Calculations with PBEsol in VASP provided the density and formation energy for the 12 crystals that contain lead in the following table. From the formula alone follows the mean atomic mass, so this column is not a calculated result.

```json
[
  {"crystal": "SnPbO3", "structure": "I4/mcm", "mean atomic mass (u)": 75, "density (g/cm³)": 9.2, "formation energy (eV/atom)": -1.49},
  {"crystal": "MnAlPb", "structure": "P4/nmm", "mean atomic mass (u)": 96, "density (g/cm³)": 8.8, "formation energy (eV/atom)": 0.14},
  {"crystal": "ZrSnPb2O6", "structure": "P4/mmm", "mean atomic mass (u)": 72, "density (g/cm³)": 8.6, "formation energy (eV/atom)": -2.00},
  {"crystal": "SiPbBi2", "structure": "P3m1", "mean atomic mass (u)": 163, "density (g/cm³)": 8.2, "formation energy (eV/atom)": 0.35},
  {"crystal": "BaSrPb2O6", "structure": "P4/mmm", "mean atomic mass (u)": 74, "density (g/cm³)": 7.9, "formation energy (eV/atom)": -1.73},
  {"crystal": "Sn2Pb3Se5", "structure": "C2/m", "mean atomic mass (u)": 125, "density (g/cm³)": 7.6, "formation energy (eV/atom)": -0.50},
  {"crystal": "ZnSn2Pb3Te6", "structure": "P4mm", "mean atomic mass (u)": 141, "density (g/cm³)": 7.5, "formation energy (eV/atom)": -0.27},
  {"crystal": "CdSiPbTe4", "structure": "R3m", "mean atomic mass (u)": 123, "density (g/cm³)": 7.3, "formation energy (eV/atom)": -0.09},
  {"crystal": "Ba2TiPbO6", "structure": "P4mm", "mean atomic mass (u)": 63, "density (g/cm³)": 7.2, "formation energy (eV/atom)": -2.49},
  {"crystal": "Sr2GePbO6", "structure": "P4/mmm", "mean atomic mass (u)": 55, "density (g/cm³)": 6.9, "formation energy (eV/atom)": -1.98},
  {"crystal": "Ti2GePbO6", "structure": "P4mm", "mean atomic mass (u)": 47, "density (g/cm³)": 6.1, "formation energy (eV/atom)": -2.36},
  {"crystal": "CsPbBr3", "structure": "I4/mcm", "mean atomic mass (u)": 116, "density (g/cm³)": 4.9, "formation energy (eV/atom)": -1.42}
]
```

Where the formation energy is higher, the mean atomic mass is in most cases higher too. This does not hold for MnAlPb and Sn2Pb3Se5. The formation energy of MnAlPb is higher (0.14 eV/atom against -0.50 eV/atom), while its mean atomic mass is lower (96 u against 125 u). The 6 crystals that contain oxygen have a mean formation energy of -2.01 eV/atom, while the others average -0.30 eV/atom. For formation energy, the extremes are SiPbBi2 with 0.35 eV/atom and Ba2TiPbO6 with -2.49 eV/atom.